## Maximum shift of a host atom and maximum gap near the Fermi level of oxygen interstitials from calculation

The maximum shift of a host atom and maximum gap near the Fermi level in this table belong to 8 oxygen interstitials and result from calculations with HSE06 in the unnamed plane-wave code.

```
crystal      crystal structure                            defect  max. shift of a host atom (Å)  max. gap near the Fermi level (eV)
BaSc2Se4O12                P-1  O interstitial, cell of 39 atoms                            0.4                                 5.5
Y2CN2O2               P6_3/mmc  O interstitial, cell of 43 atoms                            0.9                                 4.6
Sr3GeO5                  P-43m  O interstitial, cell of 37 atoms                            0.1                                 4.0
SrN6                      Fddd  O interstitial, cell of 57 atoms                            0.8                                 3.8
Ga4CdO7                   C2/c  O interstitial, cell of 25 atoms                            0.6                                 3.7
SrTiO3                  I4/mcm  O interstitial, cell of 41 atoms                            0.7                                 3.4
CsAgC2                P4_2/mmc  O interstitial, cell of 33 atoms                            0.9                                 3.3
BaCuN                     C2/c  O interstitial, cell of 37 atoms                            0.4                                 0.6
```

The maximum gap near the Fermi level goes up and down with no clear dependence on the maximum shift of a host atom.